**A table of crystals of space group Pmmm that contain oxygen with their lattice parameter a and formation energy**

The following table collects the lattice parameter a and formation energy for 8 crystals of space group Pmmm that contain oxygen. Every entry comes from a calculation with PBE in SIESTA 5.4.2.

```
crystal,a (Å),formation energy (eV/atom)
BaCaTiNbO6,4.0236,-3.07
HfTiW2O8,2.9608,-2.57
TiWO4,2.8708,-2.52
Ba2FeSnO6,4.1196,-2.08
Nb2RuWO8,2.9156,-2.06
Ba2LaCu3O7,3.9095,-1.94
TiIrO4,3.0917,-1.93
NbIr2WO8,3.1036,-1.58
```

Plotting formation energy against lattice parameter a for this table would show a scatter without a clear trend. If we sort by lattice parameter a, Ba2FeSnO6 comes out on top with 4.1196 Å and TiWO4 ends up last with 2.8708 Å. Among the crystals, 3 contain barium. Their lattice parameter a averages 4.0176 Å, and that of the other crystals averages 2.9885 Å. Keep in mind that some of these crystals exist only on paper, and calculations of this kind cannot tell us whether all of them can be made.